For 9 crystals that contain rubidium, the minimum direct gaps were computed with LDA (VWN). The program used was FLEUR. The table summarises the results. It should be mentioned that the crystal structures were taken from an earlier relaxation with PBEsol. The mean atomic mass given in the table is not a result of the calculations. It follows directly from the chemical formula.

| crystal | structure | mean atomic mass (u) | minimum direct gap (eV) |
|---|---|---|---|
| RbF | rock salt | 52.23 | 5.53 |
| RbLaO2 | R-3m | 64.09 | 3.28 |
| RbH | rock salt | 43.24 | 2.49 |
| RbLiSe | P4/nmm | 57.13 | 2.27 |
| Rb2O | antifluorite | 62.31 | 2.09 |
| RbBiSe2 | R-3m | 113.10 | 1.37 |
| RbBiTe2 | R-3m | 137.41 | 1.16 |
| RbGeI2Br | Cm | 98.36 | 0.78 |
| RbAgO | P4/nmm | 69.78 | 0.66 |

In most cases, a crystal whose minimum direct gap is larger has a mean atomic mass that is lower. The trend does not hold for RbLaO2 and RbLiSe. Although the minimum direct gap of RbLaO2 is larger (3.28 eV compared with 2.27 eV), its mean atomic mass of 64.09 u is higher than the 57.13 u of RbLiSe. Another exception is found when RbBiSe2 is compared with RbAgO. The minimum direct gap of RbBiSe2 is larger, at 1.37 eV compared with 0.66 eV for RbAgO, but its mean atomic mass of 113.10 u is higher than the value of 69.78 u for RbAgO.